# Computed electron affinity, ionisation energy and band gap of films that contain aluminium

We report the electron affinity, ionisation energy and band gap of 15 films that contain aluminium. All values were computed with PBEsol in GPAW. We used structures relaxed previously with PBE.

| crystal | crystal structure | film | electron affinity (eV) | ionisation energy (eV) | band gap (eV) |
|---|---|---|---|---|---|
| AlGaO3(0001) | R-3 | 17.9 Å | 2.979 | 6.5 | 3.565 |
| Al5Ga2N7(11-20) | – | 11 Å, Ga at the surface | 3.513 | 6.1 | 2.594 |
| GaAlN2(010) | Pmc2_1 | 16.5 Å | 3.624 | 5.8 | 2.197 |
| AlN(10-10) | wurtzite | 5.4 Å | 3.190 | 5.7 | 2.540 |
| GaAlP2(100) | P-4m2 | 5.8 Å | 5.130 | 5.6 | 0.468 |
| Al2AsP(11-20) | P3m1 | 6.0 Å | 4.532 | 5.6 | 1.058 |
| AlInP2(11-20) | R3m | 8.1 Å | 4.120 | 5.6 | 1.440 |
| AlGaSbP(11-20) | R3m | 4.1 Å | 3.769 | 5.4 | 1.637 |
| AlGaIn2P4(11-20) | P3m1 | 10.1 Å | 3.861 | 5.4 | 1.513 |
| Al2GaAsP2(010) | Imm2 | 11.8 Å | 4.342 | 5.3 | 0.989 |
| AlGaInAs3(010) | Imm2 | 4.2 Å | 3.943 | 5.3 | 1.325 |
| Al3Ga2As5(100) | – | 8 Å, As at the surface | 4.129 | 5.2 | 1.115 |
| AlGaAsN(11-20) | P3m1 | 7.2 Å | 4.607 | 5.1 | 0.465 |
| InAlSb2(11-20) | R3m | 9.1 Å | 3.963 | 4.8 | 0.840 |
| Al8SiGeC4(11-20) | – | 7 Å, Ge at the surface | 3.933 | 4.2 | 0.249 |

The ionisation energy reaches its maximum of 6.5 eV for AlGaO3(0001). Its minimum, 4.2 eV, belongs to Al8SiGeC4(11-20). We observe a positive trend between the ionisation energy and the band gap. Exceptions may occur. GaAlP2(100) and AlGaInAs3(010) run against this trend. GaAlP2(100) has the higher ionisation energy (5.6 eV against 5.3 eV). Yet its band gap is smaller (0.468 eV against 1.325 eV). Al2AsP(11-20) and AlGaSbP(11-20) form one more exception. The higher ionisation energy belongs to Al2AsP(11-20) (5.6 eV, compared with 5.4 eV for AlGaSbP(11-20)). The band gap of Al2AsP(11-20), at 1.058 eV, is smaller than the 1.637 eV found for AlGaSbP(11-20).